## Calculated defect formation energy and gap between filled and empty levels of point defects in crystals that contain oxygen

Listed below are 10 point defects in crystals that contain oxygen with their defect formation energy and gap between filled and empty levels, as obtained from PBE calculations in CP2K 2026.2.

```
crystal	crystal structure	defect	defect formation energy (eV)	gap between filled and empty levels (eV)
Al2O3	Pbcn	Li interstitial, cell of 41 atoms	5.58	0.000
MnAs2O6	P-31m	Mn interstitial, cell of 28 atoms	1.62	0.000
Rb2SnO2	P2_12_12_1	Rb vacancy (4-fold site), cell of 39 atoms	2.17	0.000
CsAgO	I4/mmm	H interstitial, cell of 37 atoms	0.64	0.000
HfSn3O8	P2/m	Li interstitial, cell of 25 atoms	-1.18	0.000
YSc3O6	R3	Sc vacancy (site 1 of 3), cell of 39 atoms	12.96	0.212
ZrHfO4	P2_1	Hf interstitial, cell of 25 atoms	4.93	0.348
Y2TaNbO8	P2	O vacancy (site 3 of 4), cell of 23 atoms	6.53	0.746
Si3SnO8	Immm	Sn-on-Si antisite (4-fold site), cell of 36 atoms	4.39	3.107
Li2TaNbO6	R3	Ta-on-Nb antisite, cell of 40 atoms	-1.25	3.554
```

From these values, no systematic dependence of the gap between filled and empty levels on the defect formation energy can be identified.